Computed Young's modulus and elastic constant C13 for crystals of space group I4/mmm

Here are Young's modulus and elastic constant C13 of 13 crystals of space group I4/mmm. Every number comes from a SevenNet-0 calculation in SevenNet.

| crystal | Young's modulus (GPa) | C13 (GPa) |
|---|---|---|
| Ca2ZnCl2O2 | 81.34 | 34 |
| SrVBi2 | 42.21 | 29 |
| TaW2Mo2 | 75.66 | 215 |
| Ba3V2O7 | 118.91 | 59 |
| Cd3Br4F2 | 21.73 | 11 |
| Nb4CN2 | 211.28 | 156 |
| CoNi2Ge6 | 51.35 | 93 |
| K2CdH4 | 31.63 | 16 |
| Ba3Sn2O7 | 144.40 | 67 |
| Ba3Y2O5F2 | 97.37 | 52 |
| Na5Br4F | 25.58 | 14 |
| Ca2PdCl2O2 | 44.84 | 38 |
| Ce2AsO2 | 82.79 | 46 |

Crystals with a higher Young's modulus tend to have a higher elastic constant C13 as well, though not without exceptions. The tendency breaks for Ba3V2O7 and TaW2Mo2. Although the Young's modulus of Ba3V2O7 (118.91 GPa) is higher than that of TaW2Mo2 (75.66 GPa), the elastic constant C13 of Ba3V2O7 (59 GPa) is lower than that of TaW2Mo2 (215 GPa). The 3 crystals that contain barium have a mean Young's modulus of 120.23 GPa, the rest a mean of 66.84 GPa.